The following values of Poisson's ratio, shear modulus and transverse speed of sound were computed for 18 crystals that contain cobalt. All calculations were performed with EAM in LAMMPS 22 Jul 2025.

| crystal | structure | Poisson's ratio | shear modulus (GPa) | transverse speed of sound (km/s) |
|---|---|---|---|---|
| CoNiCu2 | R-3m | 0.293 | 68.00 | 2.76 |
| CoNiCu2 | Pmmm | 0.298 | 68.17 | 2.76 |
| CoNi2Cu | P2/m | 0.304 | 75.69 | 2.91 |
| CoCu3 | I4/mmm | 0.311 | 55.58 | 2.50 |
| CoNi2 | P-3m1 | 0.311 | 77.54 | 2.95 |
| Co3NiCu2 | C2/m | 0.318 | 66.79 | 2.74 |
| FeCoNi9Pt | P3m1 | 0.323 | 75.22 | 2.68 |
| Al8Co3Ni | Pm-3m | 0.339 | 41.81 | 3.16 |
| CoNi3Pd2 | Amm2 | 0.344 | 54.61 | 2.34 |
| Fe2CoNi4Pt | Pmmm | 0.345 | 59.80 | 2.33 |
| Co10NiAg | P3m1 | 0.345 | 58.20 | 2.55 |
| Co3Ni2Pt | I4_1/amd | 0.350 | 62.87 | 2.30 |
| Co3Ag | Cu3Au type | 0.351 | 52.99 | 2.40 |
| CoCuPd | P-3m1 | 0.361 | 47.37 | 2.19 |
| Ta8Co3Ni | P422 | 0.361 | 49.48 | 1.82 |
| CoPt3 | Cu3Au type | 0.370 | 80.78 | 2.05 |
| Fe2CoCu | P2/m | 0.374 | 38.16 | 2.13 |
| CoNiPt2 | I-4m2 | 0.380 | 59.64 | 1.90 |

Crystals with a higher Poisson's ratio are generally found to have a lower transverse speed of sound, although the trend is not followed in every case. An exception to this is found in Al8Co3Ni and CoNiCu2 (R-3m). The Poisson's ratio of Al8Co3Ni is higher (0.339 against 0.293), yet its transverse speed of sound is higher, at 3.16 km/s compared with 2.76 km/s. At one end of the range lies CoNiPt2, whose Poisson's ratio of 0.380 is the highest in the table. At the other end lies CoNiCu2 (R-3m), with 0.293.